### Crystals of three elements compared by mean nearest-neighbour distance and density

The table lists the mean nearest-neighbour distance and density of 8 crystals of three elements, calculated with r2SCAN in VASP. The formula alone fixes the mean atomic mass, so it is not a calculated result.

```
crystal      structure  mean nearest-neighbour distance (Å)  mean atomic mass (u)  density (g/cm³)
Ti2Si3C5           R3m                               1.9261                 24.00              3.5
Ge3SnS4           Pmmm                               2.7120                 58.10              4.6
NaSn2As2          R-3m                               2.7688                 82.05              5.3
MgCo6Si6        P6/mmm                               2.3365                 42.03              6.0
Cd3HgAs8          C222                               2.5357                 94.77              6.2
PbTiO3             R3m                               1.9978                 60.61              8.0
In4Cu5Sn            Cm                               2.6234                 89.57              8.3
InAuBi    half-Heusler                               2.9612                173.59             10.8
```

A higher density tends to go with a higher mean atomic mass. MgCo6Si6 and Ge3SnS4 go against this tendency: MgCo6Si6 has the higher density (6.0 g/cm³ against 4.6 g/cm³), yet its mean atomic mass is lower (42.03 u against 58.10 u). Why is Ge3SnS4 less dense despite its heavier atoms? Each atom of Ge3SnS4 occupies 20.85 Å³, while an atom of MgCo6Si6 occupies 11.61 Å³, and this larger volume outweighs the higher mass. Ti2Si3C5 shows the lowest density, 3.5 g/cm³, and InAuBi the highest, 10.8 g/cm³.